### Crystals with the cubic perovskite structure that contain tellurium, calculated volume per atom and density

The table lists the volume per atom and density of 7 crystals with the cubic perovskite structure that contain tellurium, calculated with PBE in VASP 6.6.1. The column of mean atomic mass follows from composition alone. The densities here are likely slightly low, as PBE usually overestimates volumes by a small amount.

| crystal | mean atomic mass (u) | volume per atom (Å³) | density (g/cm³) |
|---|---|---|---|
| PtTeSe3 | 111.9 | 24.5 | 7.57 |
| NbVTe3 | 105.3 | 31.5 | 5.55 |
| NaAsTe3 | 96.1 | 34.7 | 4.61 |
| ZrPdTe3 | 116.1 | 28.2 | 6.84 |
| PtTeS3 | 83.8 | 20.8 | 6.68 |
| GeSnTe3 | 114.8 | 32.4 | 5.88 |
| InMoTe3 | 118.7 | 31.1 | 6.33 |

In most cases, a larger volume per atom goes with a lower density. The tendency does not hold for PtTeSe3 and PtTeS3. Although PtTeSe3 has the larger volume per atom, 24.5 Å³ compared with 20.8 Å³, its density of 7.57 g/cm³ is higher than the 6.68 g/cm³ of PtTeS3. The higher density of PtTeSe3 compared with PtTeS3, despite its larger volume per atom, follows from its heavier atoms: the mean atomic mass is 111.9 u for PtTeSe3 and 83.8 u for PtTeS3. The largest volume per atom in the table belongs to NaAsTe3, at 34.7 Å³. The smallest volume per atom belongs to PtTeS3, at 20.8 Å³.